The following table summarises the mean nearest-neighbour distance, effective electron mass and effective hole mass obtained so far for 10 crystals that contain silicon. Every value comes from a calculation with PBE, run in GPAW 26.7.0.

| crystal | mean nearest-neighbour distance (Å) | electron mass (mₑ) | hole mass (mₑ) |
|---|---|---|---|
| Sc2Si2O7 (C2/m) | 1.730 | 2.1 | 3.30 |
| Hf3Si3N8 (R3) | 1.816 | 0.9 | 2.01 |
| ZrSiO4 (P321) | 1.766 | 0.7 | 1.58 |
| SnSiO4 (P321) | 1.761 | 0.5 | 1.58 |
| Si3N4 (P31c) | 1.745 | 0.7 | 1.42 |
| TiSiN2O (Cm) | 1.736 | 1.9 | 1.40 |
| Si3GeO8 (Immm) | 1.795 | 0.4 | 1.31 |
| TiSiO4 (P-3m1) | 1.703 | 1.3 | 1.18 |
| MgZnSiO4 (Imma) | 1.805 | 0.3 | 1.16 |
| Si7Ge3 (R3m) | 2.390 | 0.3 | 0.16 |

The mean nearest-neighbour distance ranges from 1.703 Å for TiSiO4 up to 2.390 Å for Si7Ge3. The table suggests that a larger mean nearest-neighbour distance goes, more often than not, with a smaller effective electron mass. This tendency does not hold everywhere. Hf3Si3N8 has a larger mean nearest-neighbour distance than SnSiO4 (1.816 Å against 1.761 Å), yet its effective electron mass of 0.9 mₑ is larger than the 0.5 mₑ of SnSiO4. Si3N4 and TiSiN2O have almost the same mean nearest-neighbour distance (1.745 Å and 1.736 Å), yet their effective electron mass differs clearly, at 0.7 mₑ and 1.9 mₑ.